### Table of formation energy and volume per atom for crystals that contain tungsten

This table gives the formation energy and volume per atom of 11 crystals that contain tungsten as calculated with PBEsol in the unnamed code. No calculation enters the mean atomic mass, which follows from the composition given by each formula.

```
crystal     structure  formation energy (eV/atom)  volume per atom (Å³)  mean atomic mass (u)
WB2            P6/mmm                       -0.13                 8.673                  68.5
Ta3WO8           C2/m                       -2.46                11.476                  71.2
CrW3Mo2N6          R3                       -0.50                 9.579                  73.3
IrWO4         P-42_1m                       -1.39                10.956                  73.3
ZrHf3WMoN6         R3                       -1.15                11.135                  82.5
ZrHfW2N4        I-4m2                       -0.93                10.712                  86.7
Ta2WMoN4           Cm                       -0.52                12.263                  87.2
TaW2SiGe5          Cm                       -0.16                14.954                 104.4
Nb3Co6PtW3         Cm                       -0.19                13.259                 106.1
CuW            P4/mmm                        0.35                13.567                 123.7
Ta2NbW5        I4/mmm                       -0.10                16.276                 171.8
```

Of all crystals in the table, Ta2NbW5 has the largest volume per atom, at 16.276 Å³, and WB2 the smallest, at 8.673 Å³. The mean atomic mass and the volume per atom move mostly in the same direction: a higher mean atomic mass usually goes with a larger volume per atom.

Compare ZrHfW2N4 with Ta3WO8: although ZrHfW2N4 has the higher mean atomic mass, 86.7 u as opposed to 71.2 u, its volume per atom (10.712 Å³) is smaller than that of Ta3WO8 (11.476 Å³). Averaged over the 4 crystals that contain tantalum, the volume per atom is 13.742 Å³, and over the remaining ones it is 11.126 Å³.

The calculations describe each crystal as given, but they do not tell whether all of them can be made. Some of them exist only on paper.